Crystals of two elements: calculated band gap, volume per atom, longitudinal speed of sound and density

The table below lists the band gap, volume per atom, longitudinal speed of sound and density of 17 crystals of two elements, calculated at the PBE+D3(BJ) level with VASP.

| crystal | band gap (eV) | volume per atom (Å³) | longitudinal speed of sound (km/s) | density (g/cm³) |
|---|---|---|---|---|
| MgS (zinc blende) | 3.562 | 22.2 | 6.363 | 2.11 |
| AlP (zinc blende) | 1.569 | 20.2 | 7.992 | 2.38 |
| CsI (CsCl type) | 3.878 | 47.6 | 2.207 | 4.53 |
| InP (zinc blende) | 0.623 | 25.6 | 4.757 | 4.73 |
| ZnSe (wurtzite) | 1.341 | 22.7 | 4.326 | 5.28 |
| ZnSe (P6_222) | 0.674 | 20.4 | 4.427 | 5.87 |
| CdS (rock salt) | 0.249 | 20.0 | 4.686 | 6.00 |
| GaN (zinc blende) | 1.678 | 11.5 | 7.255 | 6.03 |
| InSe (NiAs type) | 0.000 | 25.1 | 3.707 | 6.42 |
| InSe (rock salt) | 0.000 | 24.9 | 3.426 | 6.46 |
| ZnSe (rock salt) | 0.000 | 18.5 | 4.531 | 6.46 |
| CdSe (P3_221) | 0.483 | 24.2 | 2.623 | 6.57 |
| InTe (NiAs type) | 0.000 | 29.8 | 3.382 | 6.74 |
| ZrTe2 (CdI2 type) | 0.000 | 28.4 | 3.175 | 6.76 |
| La3Pb (Cu3Au type) | 0.000 | 31.3 | 3.061 | 8.28 |
| InN (rock salt) | 0.000 | 12.7 | 6.059 | 8.40 |
| LuH2 (fluorite) | 0.000 | 10.2 | 4.369 | 9.58 |

In general, a higher longitudinal speed of sound goes along with a smaller volume per atom in this set. This trend does not hold for every pair, however. Of MgS and LuH2, MgS has the higher longitudinal speed of sound (6.363 km/s against 4.369 km/s), yet its volume per atom (22.2 Å³) is larger than that of LuH2 (10.2 Å³).